Table of Debye temperature, elastic constant C44, Poisson's ratio and formation energy for crystals that contain titanium

The table lists Debye temperature, elastic constant C44, Poisson's ratio and formation energy for 9 crystals that contain titanium. All values were calculated at the MACE-MPA-0 level with MACE.

```
crystal             elastic Debye temperature (K)  C44 (GPa)  Poisson's ratio  formation energy (eV/atom)
Ti3Au (Cu3Au type)                          202.5      46.19             0.43                       −0.23
Ti2AlCu (I4/mmm)                            407.0      94.84             0.31                       −0.24
Ti4Al6Co7 (Im-3m)                           445.7      74.23             0.34                       −0.36
Ti3CoRuMo (P4mm)                            389.8      45.53             0.34                       −0.43
TiNb4N5 (I4/mmm)                            569.9      71.77             0.33                       −1.13
HfTiMoN3 (I4mm)                             516.6      77.46             0.32                       −1.30
HfTiCrN3 (I4mm)                             517.1      68.90             0.31                       −1.35
ZrTi3N4 (Pm-3m)                             728.1     106.44             0.27                       −1.69
TiInO3 (R3c)                                429.6      50.95             0.35                       −2.32
```

Crystals with a higher Poisson's ratio mostly have a lower elastic constant C44. Ti4Al6Co7 and HfTiCrN3 go against this tendency. Ti4Al6Co7 has the higher Poisson's ratio (0.34 against 0.31), but its elastic constant C44 is higher (74.23 GPa against 68.90 GPa). The 4 crystals that contain nitrogen have a mean elastic constant C44 of 81.14 GPa. The others average 62.35 GPa. ZrTi3N4 has the highest elastic constant C44 here (106.44 GPa). Ti3CoRuMo has the lowest (45.53 GPa).

Whether each of these crystals can be made is an open question here. These calculations do not answer it. Some have never been made.